For 9 films with (100) faces, the table gives the minimum direct gap, ionisation energy, mean nearest-neighbour distance and surface energy as calculated with LDA in GPAW 26.7.0.

```
crystal        crystal structure    film  minimum direct gap (eV)  ionisation energy (eV)  mean nearest-neighbour distance (Å)  surface energy (J/m²)
Li2LuCl5(100)               I4/m  12.1 Å                    3.270                     7.4                                 2.34                    0.5
BeGaAgS3(100)                P-1   9.7 Å                    0.694                     6.0                                 2.15                    1.0
ScIn3Te4(100)              I-42m   8.3 Å                    0.749                     5.3                                 2.90                    0.2
In3SbAsP(100)               Imm2   8.6 Å                    0.598                     4.8                                 2.58                    0.6
BaCuTeF(100)              P4/nmm   4.3 Å                    0.816                     3.7                                 2.52                    0.5
Si2GeC(100)               Pmn2_1  10.1 Å                    0.696                     5.1                                 1.98                    1.2
Ga3Sb2As(100)              I-4m2   8.4 Å                    0.428                     4.8                                 2.52                    0.7
HfSnO4(100)                 Cmmm  13.4 Å                    1.714                     7.8                                 2.00                    1.2
LiAgS(100)                  Cmcm   6.8 Å                    2.221                     5.2                                 2.35                    0.5
```

Crystals with a higher surface energy tend to have a smaller mean nearest-neighbour distance, though not without exception. Ga3Sb2As(100) and Li2LuCl5(100) depart from this pattern. The surface energy is higher for Ga3Sb2As(100) (0.7 J/m²) than for Li2LuCl5(100) (0.5 J/m²), yet the mean nearest-neighbour distance of Ga3Sb2As(100), at 2.52 Å, is larger than the 2.34 Å found for Li2LuCl5(100). In3SbAsP(100) and LiAgS(100) form a second exception: In3SbAsP(100) has the higher surface energy (0.6 J/m² against 0.5 J/m²), yet its mean nearest-neighbour distance is larger (2.58 Å against 2.35 Å).